# Table: density of states near the Fermi level and maximum atomic spin moment for point defects in crystals that contain vanadium

This table holds the density of states near the Fermi level and maximum atomic spin moment for 13 point defects in crystals that contain vanadium. None of it is measured: the numbers were computed with LDA, using SIESTA. The atomic positions and cell shapes used here were obtained earlier with PBE+D3(BJ).

```
crystal	crystal structure	defect	DOS within 0.4 eV of the Fermi level (states/eV per atom)	max. spin moment of an atom (μB)
VWSe4	P-6m2	V-on-W antisite, cell of 24 atoms	0.5	0.851
V2TeSeS2	P3m1	25% Sc	0.6	0.814
VMoSe3S	P3m1	Se vacancy (site 3 of 3), cell of 23 atoms	0.4	0.688
VWSe2S2	P3m1	Sb-doped, cell of 24 atoms	0.5	0.491
VMoS4	P-6m2	P-doped, cell of 24 atoms	0.5	0.471
VWO4	P-6m2	F-doped, cell of 24 atoms	0.3	0.103
VMoSe2S2	P3m1	S-on-Se antisite (next to 3 Mo), cell of 24 atoms	0.4	0.082
VSe2	CdI2 type	Cu interstitial, cell of 25 atoms	0.7	0.018
NbVSnS6	Cm	S vacancy (next to 2 Sn and 1 V), cell of 26 atoms	0.5	0.002
VWMo2S8	Pmm2	Mo vacancy (site 2 of 2), cell of 23 atoms	0.6	0.002
VMoTeS3	P3m1	Cr-doped, cell of 24 atoms	0.5	0.001
VMoSeS3	P3m1	Bi-doped, cell of 24 atoms	0.4	0.000
VW2MoS8	Pmm2	Nb-doped, cell of 24 atoms	0.3	0.000
```

We see no clear connection between the density of states near the Fermi level and the maximum atomic spin moment in these crystals. The mean maximum atomic spin moment is 0.421 μB among the 7 crystals that contain selenium and 0.096 μB among the rest.